## The outward shift of the neighbours and defect formation energy of oxygen vacancies

In this section we turn to 10 oxygen vacancies, whose outward shift of the neighbours and defect formation energy were calculated with PBEsol using VASP 6.6.1 and are set out in the table below.

| crystal | crystal structure | defect | mean outward shift of neighbours (Å) | defect formation energy (eV) |
|---|---|---|---|---|
| Ba2TiMoO6 | P4/mmm | O vacancy (next to 1 Mo and 1 Ti), cell of 29 atoms | 0.060 | 5.487 |
| Ba2LaTaCu2O8 | P4/mmm | O vacancy (next to 2 Ta), cell of 27 atoms | 0.093 | 5.112 |
| Al4Bi2O9 | Pbam | O vacancy (site 1 of 4), cell of 29 atoms | 0.070 | 4.795 |
| MgZnO2 | P-3m1 | O vacancy (next to 6 Zn), cell of 47 atoms | -0.077 | 4.261 |
| GaAgO2 | R-3m | O vacancy, cell of 27 atoms | -0.133 | 3.826 |
| CsPH2O4 | P2_1/m | O vacancy (site 1 of 3), cell of 31 atoms | -1.034 | 3.609 |
| BaSrTi2O6 | P4mm | O vacancy (site 3 of 4), cell of 29 atoms | 0.143 | 5.337 |
| Si2GeSnO8 | C2 | O vacancy (site 2 of 4), cell of 23 atoms | -0.293 | 3.959 |
| GeSn3O8 | Pmmm | O vacancy (site 3 of 4), cell of 23 atoms | -0.057 | 4.110 |
| MgZnCd2O4 | Pm | O vacancy (next to 3 Cd and 1 Mg), cell of 31 atoms | -0.163 | 2.816 |

The outward shifts of the neighbours range from -1.034 Å for the O vacancy in CsPH2O4 up to 0.143 Å for the O vacancy in BaSrTi2O6. Comparing the outward shift of the neighbours with the defect formation energy, one finds that the two mostly rise together, a larger outward shift of the neighbours going with a higher defect formation energy in most of the table. A departure from this tendency is seen for the O vacancy in Ba2LaTaCu2O8 and the O vacancy in Ba2TiMoO6. Of the two, the O vacancy in Ba2LaTaCu2O8 has the larger outward shift of the neighbours, 0.093 Å compared with 0.060 Å, whereas its defect formation energy, 5.112 eV, is lower than the 5.487 eV of the O vacancy in Ba2TiMoO6. Grouping the crystals shows a mean outward shift of the neighbours of 0.099 Å for the 3 that contain barium, set against -0.241 Å for all the others. All defects are taken to be neutral, with energies given for the exchange of atoms with the pure elements.